Calculated band gaps on the k-point mesh for crystals that contain manganese

Here are 10 crystals that contain manganese with their band gaps on the k-point mesh. The values were calculated with PBE+U, using VASP. Zero stands for any gap under 0.1 eV. The mean atomic mass is not a result of the calculations. It follows directly from the formula.

| crystal | structure | mean atomic mass (u) | gap on the k-point mesh (eV) |
|---|---|---|---|
| Na2MnP2O7 | Imma | 22.90 | 2.9 |
| Li5MnF8 | Cmmm | 17.26 | 2.0 |
| LiMnCoF6 | P321 | 26.09 | 1.1 |
| MnRh2O4 | spinel | 46.39 | 1.1 |
| CaMnGeO5 | C2/c | 30.96 | 0.6 |
| Li4Mn3AlO8 | C2 | 21.72 | 0.4 |
| MnTl2O4 | spinel | 75.38 | 0.0 |
| MnPb4As3O13 | R3m | 62.69 | 0.0 |
| Mn5SbO8 | R-3m | 37.46 | 0.0 |
| CsK2Mn2O4 | Fddd | 42.78 | 0.0 |

On the whole, the band gap on the k-point mesh goes down as the mean atomic mass goes up: where the mean atomic mass is higher, the band gap on the k-point mesh is mostly smaller. An example that does not fit is MnRh2O4, whose mean atomic mass of 46.39 u is higher than the 21.72 u of Li4Mn3AlO8, while its band gap on the k-point mesh, at 1.1 eV, is larger than the 0.4 eV of Li4Mn3AlO8.